**Density of states near the Fermi level and density of crystals that contain zirconium**

Here are 11 crystals that contain zirconium, with their density of states near the Fermi level and density as calculated with PBE using Quantum ESPRESSO. No calculation was needed for the mean atomic mass, which the formula determines.

| crystal | DOS within 0.2 eV of the Fermi level (states/eV per atom) | density (g/cm³) | mean atomic mass (u) |
|---|---|---|---|
| ZrSiS4 (Cmmm) | 0.1 | 3.4 | 41.26 |
| ZrAu2PbSe4 (Imm2) | 0.2 | 7.6 | 126.03 |
| ZrTiSi4 (F222) | 0.4 | 4.5 | 41.91 |
| ZrS (NiAs type) | 0.4 | 5.8 | 61.64 |
| ZrTiSi2 (Pmm2) | 0.5 | 4.9 | 48.82 |
| Zr3Ta3Pb4 (Amm2) | 0.5 | 12.1 | 164.53 |
| ZrSbS2 (Pmm2) | 0.6 | 5.1 | 69.28 |
| ZrP2 (P6/mmm) | 0.6 | 5.1 | 51.06 |
| ZrNiPtSi2 (I-4m2) | 0.7 | 8.8 | 80.23 |
| Zr2CrB2 (P4/mbm) | 0.7 | 6.5 | 51.21 |
| ZrNi (CsCl type) | 1.2 | 7.5 | 74.96 |

As a rule, density and mean atomic mass rise together in this table. Zr2CrB2 and ZrSbS2 go against this tendency. Zr2CrB2 has the higher density (6.5 g/cm³ against 5.1 g/cm³), yet its mean atomic mass is lower than that of ZrSbS2: 51.21 u compared with 69.28 u. The explanation is space. Each atom of ZrSbS2 occupies 22.60 Å³, compared with 13.14 Å³ in Zr2CrB2, and that more than offsets the greater mass of its atoms. Although ZrAu2PbSe4 and ZrNi share nearly the same density (7.6 g/cm³ and 7.5 g/cm³), they differ clearly in mean atomic mass, with 126.03 u and 74.96 u. Among the 3 crystals that contain sulfur, the mean density is 4.8 g/cm³. For all the others it is 7.1 g/cm³. Looking at density alone, Zr3Ta3Pb4 leads with 12.1 g/cm³, and ZrSiS4 trails with 3.4 g/cm³.